# Computed degree of spin polarisation near the Fermi level and density of states near the Fermi level of crystals of space group Cmmm

The table below lists the degree of spin polarisation near the Fermi level and density of states near the Fermi level of 13 crystals of space group Cmmm, all calculated with PBEsol in GPAW. The crystal structures used here had been relaxed beforehand with PBE.

| crystal | degree of spin polarisation (%) | DOS within 0.2 eV of the Fermi level (states/eV per atom) |
|---|---|---|
| VCrO4 | 96.5 | 0.4 |
| CrSnS4 | 67.8 | 0.5 |
| HfVCo4Si4 | 11.3 | 0.6 |
| Mn2Co2N | 29.9 | 0.7 |
| MnCrS4 | 45.8 | 0.7 |
| Fe3Co | 16.6 | 0.8 |
| Fe2CoNi | 53.5 | 0.9 |
| Fe4Co3Pt | 69.2 | 1.0 |
| CoAg | 74.9 | 1.2 |
| Fe5Pt2Os | 1.1 | 1.2 |
| CoNiCu2 | 66.7 | 1.3 |
| Fe5Pt2Ru | 1.2 | 1.4 |
| CoNiPd2 | 76.0 | 1.5 |

In this table the density of states near the Fermi level and the degree of spin polarisation near the Fermi level show no clear relation to each other. Splitting the table helps here: the 5 crystals that contain iron reach a mean degree of spin polarisation near the Fermi level of 28.3 %, and the remaining ones 58.6 %. VCrO4 shows the highest degree of spin polarisation near the Fermi level in this set, 96.5 %, and Fe5Pt2Os the lowest, 1.1 %.